**Table of lattice parameter a and band gap for crystals of space group I-4m2 that contain tellurium**

We use SIESTA 5.4.2 to calculate, with AM05, the lattice parameter a and band gap of 8 crystals of space group I-4m2 that contain tellurium. The table collects the results. The formula gives the mean atomic mass directly, independent of the calculations.

| crystal | a (Å) | mean atomic mass (u) | band gap (eV) |
|---|---|---|---|
| SnSb2Te2S2 | 5.966 | 97.4 | 0.000 |
| SnAs2Te2S2 | 5.769 | 84.0 | 0.000 |
| Zn5TeSe2S2 | 4.024 | 67.7 | 1.205 |
| ZnHg4Te5 | 4.613 | 150.6 | 0.000 |
| Cd5TeS4 | 4.250 | 81.8 | 0.560 |
| SnBi2Te2S2 | 6.064 | 122.3 | 0.000 |
| Cd5Te2SeS2 | 4.386 | 96.0 | 0.568 |
| NaLiBi2Te4 | 6.228 | 119.8 | 0.279 |

The lattice parameter a ranges from 4.024 Å for Zn5TeSe2S2 to 6.228 Å for NaLiBi2Te4. On the whole, the crystals with the higher mean atomic mass also have the larger lattice parameter a. Compare ZnHg4Te5 and SnSb2Te2S2. The mean atomic mass of ZnHg4Te5 is higher, 150.6 u against 97.4 u, but its lattice parameter a is smaller: 4.613 Å against 5.966 Å. Compare SnSb2Te2S2 and Cd5Te2SeS2. Their mean atomic mass nearly matches (97.4 u, 96.0 u), while the lattice parameter a clearly differs (5.966 Å, 4.386 Å). Keep in mind that calculations like these do not reveal whether the crystals can all be made. Some of them exist only on paper.